# Table of band gap and mean nearest-neighbour distance for crystals that contain selenium

We calculated the band gap and mean nearest-neighbour distance of 7 crystals that contain selenium with r2SCAN+SOC, using the unnamed plane-wave code, and the results are given below. The mean atomic mass was not a calculated result but followed from the formula.

| crystal | structure | band gap (eV) | mean nearest-neighbour distance (Å) | mean atomic mass (u) |
|---|---|---|---|---|
| Li2Se | antifluorite | 3.354 | 2.59 | 31 |
| Sn2SeS3 | R-3m | 1.029 | 2.60 | 69 |
| FeSe2 | Pnnm | 0.764 | 2.36 | 71 |
| AlInSe2 | P4/mmm | 0.000 | 2.82 | 75 |
| CdSe | rock salt | 0.000 | 2.84 | 96 |
| InSe | rock salt | 0.000 | 2.93 | 97 |
| Hg2TeSe | R3m | 0.000 | 2.71 | 152 |

On the whole, the band gap fell as the mean nearest-neighbour distance rose, though not in every case. Li2Se and FeSe2 went against this. Li2Se had the larger mean nearest-neighbour distance, 2.59 Å against 2.36 Å, but its band gap, 3.354 eV, was larger than the 0.764 eV of FeSe2. InSe had the largest mean nearest-neighbour distance, 2.93 Å, and FeSe2 the smallest, 2.36 Å.